# A table of mean nearest-neighbour distance, density, minimum optical phonon frequency and maximum zone-centre phonon frequency without LO shift for crystals of three elements

Here we collect the mean nearest-neighbour distance, density, minimum optical phonon frequency and maximum zone-centre phonon frequency without LO shift of 9 crystals of three elements. Every value was calculated with r2SCAN, using the unnamed plane-wave code.

| crystal | mean nearest-neighbour distance (Å) | density (g/cm³) | min. optical phonon at Γ (cm⁻¹) | max. phonon at Γ, no LO shift (cm⁻¹) |
|---|---|---|---|---|
| CsPbBr3 (Pnma) | 3.12 | 5.00 | 19 | 148 |
| Zn2SeS (I-42d) | 2.37 | 4.76 | 80 | 312 |
| AlWSe4 (Cmmm) | 2.48 | 6.49 | −104 | 354 |
| HfTi3N2 (Amm2) | 2.10 | 7.42 | 66 | 614 |
| Ga2BiN3 (P3m1) | 2.04 | 7.74 | 27 | 624 |
| Ti3WO8 (Immm) | 1.96 | 5.90 | 111 | 689 |
| Ca2In2O5 (Pmm2) | 2.08 | 4.63 | 81 | 737 |
| Ba3As2O8 (R-3m) | 1.91 | 5.57 | 50 | 837 |
| YAlO3 (P6_3/mmc) | 1.93 | 4.63 | 116 | 874 |

No crystal here goes above the mean nearest-neighbour distance of CsPbBr3, which is 3.12 Å, or below that of Ba3As2O8, which is 1.91 Å. If you sort the crystals by maximum zone-centre phonon frequency without LO shift, the mean nearest-neighbour distance generally falls as you go, if not at every single step. Not all crystals follow this pattern. The maximum zone-centre phonon frequency without LO shift is higher for AlWSe4 (354 cm⁻¹) than for Zn2SeS (312 cm⁻¹), whereas the mean nearest-neighbour distance of AlWSe4 (2.48 Å) is larger than that of Zn2SeS (2.37 Å). In this table a negative phonon frequency stands for an imaginary one, which means the structure is not stable in this form.